Effective electron mass and Debye temperature across crystals that contain cadmium

Take 15 crystals that contain cadmium. Their effective electron mass and Debye temperature were worked out with PBE in VASP 6.6.1, and that is what the table shows.

| crystal | structure | electron mass (mₑ) | elastic Debye temperature (K) |
|---|---|---|---|
| Cd4Te2SeS | Pmm2 | 0.05 | 173 |
| Cd4TeSe2S | Cm | 0.06 | 178 |
| Cd4TeSe2S | Pmm2 | 0.06 | 181 |
| Zn2Cd2Te2SeS | Pmm2 | 0.07 | 205 |
| Ga2CdSe4 | I-4 | 0.14 | 213 |
| ZnCd2HgS4 | P3m1 | 0.09 | 217 |
| CdS | zinc blende | 0.12 | 219 |
| CdPbF4 | P4/mmm | 0.50 | 220 |
| Zn2CdTeS2 | Imm2 | 0.10 | 242 |
| CdPdO2 | Pmna | 0.56 | 250 |
| CdZnS2 | P-4m2 | 0.14 | 274 |
| MgZn2Cd2S5 | R3m | 0.16 | 278 |
| Mg3Zn2CdS6 | P3m1 | 0.20 | 313 |
| CaCdF4 | Pmmn | 0.57 | 371 |
| CaCdSn2O6 | R3 | 0.25 | 404 |

- The Debye temperature and the effective electron mass go the same way on the whole, in that the higher the one, the larger the other, as a rule rather than without fail.
- The tendency does not hold for every pair. CdZnS2 has the higher Debye temperature (274 K against 220 K for CdPbF4), yet its effective electron mass of 0.14 mₑ is smaller than that of CdPbF4, at 0.50 mₑ.
- For ZnCd2HgS4 and CdPbF4 the Debye temperature barely differs (217 K, 220 K), whereas the effective electron mass clearly does (0.09 mₑ, 0.50 mₑ).